We ran PET-OMAD-S calculations in UPET 0.3.1 for 14 crystals that contain scandium. The table shows the resulting elastic constant C44, minimum optical phonon frequency and bulk modulus.

```
crystal              C44 (GPa)  min. optical phonon at Γ (cm⁻¹)  bulk modulus (GPa)
YSc2InN4 (I4/mmm)       117.07                           142.44                 183
Sc3Al2GaN6 (R3)          66.14                           133.13                 159
ScCu2Si2 (I4/mmm)        66.38                           128.95                 123
Sc2InN3 (P-3m1)          93.63                           124.57                 197
Sc2GaN3 (P-3m1)          81.90                           117.13                 206
YScInN3 (I4mm)          109.65                           111.91                 170
Sc4InN5 (R-3m)          110.10                            99.56                 197
Sc2GaIn2N5 (R-3m)        77.73                            77.42                 191
ScAlAu2 (Heusler)        35.45                            67.68                 118
Sc2Al2GaN5 (R3m)         43.75                            67.03                 166
Y6ScGaN8 (R-3m)          92.24                            50.25                 170
YScAl2P4 (R-3m)          55.53                            42.88                  98
NaSc2CuTe4 (P4/mmm)      15.71                           -63.22                  56
YSc2GaN4 (I4/mmm)       117.79                          -144.75                 187
```

- Of all crystals in the table, Sc2GaN3 has the highest bulk modulus (206 GPa). NaSc2CuTe4 has the lowest bulk modulus (56 GPa).
- Compare the bulk modulus and elastic constant C44 columns. Mostly, where the bulk modulus is higher, the elastic constant C44 is higher too.
- Take Sc2GaN3 and YSc2InN4. The bulk modulus of Sc2GaN3 is higher (206 GPa vs. 183 GPa), but its elastic constant C44 is lower (81.90 GPa vs. 117.07 GPa). This goes against the trend.
- Compare Sc2GaIn2N5 with YScInN3 as well. The bulk modulus is 191 GPa for Sc2GaIn2N5 and 170 GPa for YScInN3. So Sc2GaIn2N5 has the higher bulk modulus. But the elastic constant C44 of Sc2GaIn2N5 (77.73 GPa) is lower than that of YScInN3 (109.65 GPa). This is a further exception.
- Group the crystals by whether they contain nitrogen. The 10 that do have a mean bulk modulus of 183 GPa. Those that do not have a mean of 99 GPa.

Check the table for negative frequencies. Each one is an imaginary frequency. When you find one, the structure is not stable in this form.